We ran HSE06 calculations in VASP for 12 crystals of two elements. The table shows the resulting maximum atomic spin moments. The structures were relaxed beforehand with PBE. Mean atomic masses come from the formulas, not from the calculations.

| crystal | mean atomic mass (u) | max. spin moment of an atom (μB) |
|---|---|---|
| VO2 (P4_2/mnm) | 27.6 | 1.03 |
| MnO2 (Fd-3m) | 29.0 | 3.09 |
| MnO2 (P4_2nm) | 29.0 | 2.90 |
| Co3O4 (Fd-3m) | 34.4 | 2.65 |
| CrSi2 (fluorite) | 36.1 | 3.37 |
| FeSi (zinc blende) | 42.0 | 2.71 |
| MnS (rock salt) | 43.5 | 4.53 |
| MnS (I-4m2) | 43.5 | 4.38 |
| CoSi (CsCl type) | 43.5 | 1.03 |
| CrSe (NiAs type) | 65.5 | 3.94 |
| EuO (rock salt) | 84.0 | 6.71 |
| CrSn2 (P6_422) | 96.5 | 3.98 |

A higher mean atomic mass tends to go with a larger maximum atomic spin moment. Compare CoSi and MnO2 (Fd-3m). CoSi has a higher mean atomic mass (43.5 u, against 29.0 u for MnO2 (Fd-3m)), but a smaller maximum atomic spin moment (1.03 μB, against 3.09 μB).